Crystals of space group I4/mmm compared by bulk modulus and volume per atom

The table below lists the bulk modulus and volume per atom of 12 crystals of space group I4/mmm, calculated with PBE in the unnamed plane-wave code.

```
crystal,bulk modulus (GPa),volume per atom (Å³)
BaMnBiSb,36.1,31.68
CsRb4Ca2As3,18.1,37.90
InSn3,44.0,27.87
Sc2InN3,183.2,12.03
Pt5Rh3,251.8,15.04
Cs2RbBr3,10.7,48.20
Ca,17.3,42.20
Ba2Hf2S5O,83.0,23.27
TiAl3,106.1,15.83
HfTiV2Zn12,107.6,14.89
K3Na2Br5,14.9,33.97
Ba4ZrTiSn2O12,145.7,14.26
```

A larger volume per atom tends to come with a lower bulk modulus in this table. Pt5Rh3 and Ba4ZrTiSn2O12 go against this: Pt5Rh3 has a volume per atom of 15.04 Å³ and Ba4ZrTiSn2O12 one of 14.26 Å³, but the bulk modulus is 251.8 GPa for Pt5Rh3 and 145.7 GPa for Ba4ZrTiSn2O12, so that of Pt5Rh3 is higher. On average, the volume per atom comes to 14.99 Å³ for the 3 crystals that contain titanium and to 30.24 Å³ for the remaining ones. The volumes here come from PBE, which usually makes them slightly too large and the densities slightly too small.